# The density and formation energy of crystals of space group P-4m2 from calculation

The density and formation energy reported here for 10 crystals of space group P-4m2 are calculated values. I obtained them with PET-OMat-S, as implemented in UPET, and list them in the table.

```
crystal      density (g/cm³)  formation energy (eV/atom)
VGe2Sn                  4.94                      0.4997
Ge3Sn                   5.17                      0.0414
Nb5CrGa2                8.16                     -0.1031
MnHgTe2                 6.23                     -0.1409
Y2MnNiPb2               8.34                     -0.2897
Ca2HfMnBi4              8.43                     -0.3086
Sc2Ni3Ru3C2             7.84                     -0.3127
Na2FeCoAs2              4.83                     -0.3198
Ca3LaSi8                3.16                     -0.4369
La2GaNiSb4              7.28                     -0.6530
```

The formation energy and the density show no consistent relation across these crystals. The calculated density is lowest for Ca3LaSi8, with 3.16 g/cm³, and highest for Ca2HfMnBi4, with 8.43 g/cm³. The mean density is 7.82 g/cm³ among the 3 crystals that contain nickel and 5.85 g/cm³ among those that do not.